Tabulated volume per atom and minimum direct gap of crystals of two elements

Calculations with PBEsol in SIESTA 5.4.2 provided the volume per atom and minimum direct gap of 13 crystals of two elements, which are listed in the table below. The mean atomic mass follows from the chemical formula, so it does not depend on the calculations.

| crystal | volume per atom (Å³) | minimum direct gap (eV) | mean atomic mass (u) |
|---|---|---|---|
| AlSb (zinc blende) | 29.6 | 1.50 | 74.4 |
| AgCl (wurtzite) | 26.1 | 1.37 | 71.7 |
| MgS (R3m) | 23.1 | 3.34 | 28.2 |
| SiGe3 (P-4m2) | 22.4 | 0.53 | 61.5 |
| AgCl (rock salt) | 20.4 | 3.20 | 71.7 |
| BaH2 (Pnma) | 17.8 | 3.24 | 46.4 |
| La2O3 (R-3c) | 17.2 | 4.02 | 65.2 |
| V2O5 (Pbam) | 13.5 | 1.23 | 26.0 |
| CdF2 (fluorite) | 13.1 | 3.45 | 50.1 |
| Li2O (Pn-3m) | 12.0 | 3.08 | 10.0 |
| CaH2 (Pnma) | 11.4 | 3.59 | 14.0 |
| ZrO2 (Pca2_1) | 11.3 | 3.90 | 41.1 |
| AlN (wurtzite) | 10.5 | 4.17 | 20.5 |

Among these crystals, AlSb has the largest volume per atom, at 29.6 Å³, and AlN the smallest, at 10.5 Å³. The mean atomic mass and the volume per atom tend to rise together: where the mean atomic mass is higher, the volume per atom is mostly larger too. One counterexample is La2O3, whose mean atomic mass of 65.2 u is higher than that of MgS (28.2 u). Its volume per atom of 17.2 Å³ is nevertheless smaller than the 23.1 Å³ found for MgS. The 4 crystals that contain oxygen have a mean volume per atom of 13.5 Å³, while the others average 19.4 Å³.